**Calculated volume per atom and minimum direct gap of crystals that contain selenium**

Below are 13 crystals that contain selenium with their volume per atom and minimum direct gap. All values are calculated, with PBE in Quantum ESPRESSO 7.5.

```
crystal     structure  volume per atom (Å³)  minimum direct gap (eV)
Li8Se3O         Pm-3m                  15.4                     2.45
ZnBeSe2          P3m1                  20.4                     2.12
AlGaCu2Se4      P-3m1                  23.0                     0.62
ScZn2CuSe4      I-42m                  24.1                     1.40
Ti3Se2O4           C2                  25.3                     1.40
CaLa4ZnSe8        I-4                  26.5                     1.00
Pb2SeS           Pmmm                  28.5                     0.40
ZnSnTeSe          R3m                  28.9                     0.26
Pb4TeSeS2         R3m                  29.7                     0.57
CdSe           P6_3mc                  29.9                     0.47
In2CdSe4          I-4                  30.2                     0.94
Cd5Te3Se2          Cm                  33.6                     0.38
Cd4Te3Se           Cm                  34.7                     0.38
```

Where the minimum direct gap is larger, the volume per atom tends to be smaller. One deviation concerns In2CdSe4 and Pb2SeS: with 0.94 eV against 0.40 eV, In2CdSe4 has the larger minimum direct gap, yet its volume per atom, 30.2 Å³, is larger than the 28.5 Å³ of Pb2SeS. Separating out the 4 crystals that contain cadmium gives a mean volume per atom of 32.1 Å³ for them and 24.6 Å³ for the rest.